Computed mean nearest-neighbour distance and density of states near the Fermi level for crystals of space group P2/m

Using PBEsol in Quantum ESPRESSO, mean nearest-neighbour distance and density of states near the Fermi level were calculated for 17 crystals of space group P2/m, and the table gives the results.

```json
[
  {"crystal": "Cu2PdPtO4", "mean nearest-neighbour distance (Å)": 1.94, "DOS within 0.2 eV of the Fermi level (states/eV per atom)": 0.7},
  {"crystal": "MnFe3", "mean nearest-neighbour distance (Å)": 2.39, "DOS within 0.2 eV of the Fermi level (states/eV per atom)": 1.0},
  {"crystal": "PtSnS4", "mean nearest-neighbour distance (Å)": 2.41, "DOS within 0.2 eV of the Fermi level (states/eV per atom)": 0.1},
  {"crystal": "Mn2CoNi", "mean nearest-neighbour distance (Å)": 2.42, "DOS within 0.2 eV of the Fermi level (states/eV per atom)": 1.6},
  {"crystal": "AlSbP2Br2", "mean nearest-neighbour distance (Å)": 2.46, "DOS within 0.2 eV of the Fermi level (states/eV per atom)": 0.2},
  {"crystal": "Al5Ni2Ru3", "mean nearest-neighbour distance (Å)": 2.50, "DOS within 0.2 eV of the Fermi level (states/eV per atom)": 0.2},
  {"crystal": "Al5Ni2CuRu2", "mean nearest-neighbour distance (Å)": 2.51, "DOS within 0.2 eV of the Fermi level (states/eV per atom)": 0.4},
  {"crystal": "FeCoNiPd", "mean nearest-neighbour distance (Å)": 2.53, "DOS within 0.2 eV of the Fermi level (states/eV per atom)": 0.9},
  {"crystal": "Al2Cu", "mean nearest-neighbour distance (Å)": 2.59, "DOS within 0.2 eV of the Fermi level (states/eV per atom)": 0.3},
  {"crystal": "Ni2AgAu", "mean nearest-neighbour distance (Å)": 2.65, "DOS within 0.2 eV of the Fermi level (states/eV per atom)": 1.1},
  {"crystal": "CoCuAg2", "mean nearest-neighbour distance (Å)": 2.66, "DOS within 0.2 eV of the Fermi level (states/eV per atom)": 0.9},
  {"crystal": "Ti5Si3Ge2", "mean nearest-neighbour distance (Å)": 2.69, "DOS within 0.2 eV of the Fermi level (states/eV per atom)": 0.6},
  {"crystal": "WMo3", "mean nearest-neighbour distance (Å)": 2.71, "DOS within 0.2 eV of the Fermi level (states/eV per atom)": 0.6},
  {"crystal": "NbMo3", "mean nearest-neighbour distance (Å)": 2.73, "DOS within 0.2 eV of the Fermi level (states/eV per atom)": 0.5},
  {"crystal": "NbW3", "mean nearest-neighbour distance (Å)": 2.74, "DOS within 0.2 eV of the Fermi level (states/eV per atom)": 0.4},
  {"crystal": "Ag3AuSn4", "mean nearest-neighbour distance (Å)": 2.80, "DOS within 0.2 eV of the Fermi level (states/eV per atom)": 0.4},
  {"crystal": "Ta3Nb", "mean nearest-neighbour distance (Å)": 2.83, "DOS within 0.2 eV of the Fermi level (states/eV per atom)": 1.3}
]
```

Of the crystals in the table, Ta3Nb has the largest mean nearest-neighbour distance, 2.83 Å, and Cu2PdPtO4 the smallest mean nearest-neighbour distance, 1.94 Å. Here, knowing the mean nearest-neighbour distance of a crystal says little about its density of states near the Fermi level. With a mean nearest-neighbour distance of 2.50 Å and 2.53 Å, Al5Ni2Ru3 and FeCoNiPd are close, but their density of states near the Fermi level differs clearly, 0.2 states/eV per atom against 0.9 states/eV per atom.